A survey of crystals of space group Cm by calculated maximum zone-centre phonon frequency without LO shift and density

Calculations with PBEsol in VASP supply the maximum zone-centre phonon frequency without LO shift and density of the 8 crystals of space group Cm gathered in the following table. As for the mean atomic mass, it follows from the formula and involves no calculation.

| crystal | max. phonon at Γ, no LO shift (cm⁻¹) | density (g/cm³) | mean atomic mass (u) |
|---|---|---|---|
| Bi3SbTe5Se | 154 | 7.549 | 146.6 |
| Cd6Te5Se | 173 | 5.802 | 116.0 |
| TaNbBi2 | 216 | 12.851 | 173.0 |
| Sb4Te3S3 | 247 | 5.823 | 96.6 |
| Ga6SbAsP4 | 371 | 4.707 | 61.6 |
| Al5As4P | 413 | 3.451 | 46.6 |
| Al3Ga2As3P2 | 421 | 3.868 | 50.7 |
| Al2B2SbAs3 | 613 | 4.593 | 52.8 |

Of the crystals listed, Al2B2SbAs3 has the highest maximum zone-centre phonon frequency without LO shift, 613 cm⁻¹, and Bi3SbTe5Se the lowest, 154 cm⁻¹. Crystals with a higher maximum zone-centre phonon frequency without LO shift mostly have a lower mean atomic mass. An exception appears with Al2B2SbAs3 and Al5As4P. Although Al2B2SbAs3 has the higher maximum zone-centre phonon frequency without LO shift (613 cm⁻¹ against 413 cm⁻¹), its mean atomic mass of 52.8 u is higher than the 46.6 u of Al5As4P. On average, the maximum zone-centre phonon frequency without LO shift is 454 cm⁻¹ for the 4 crystals that contain arsenic, against 198 cm⁻¹ for the rest.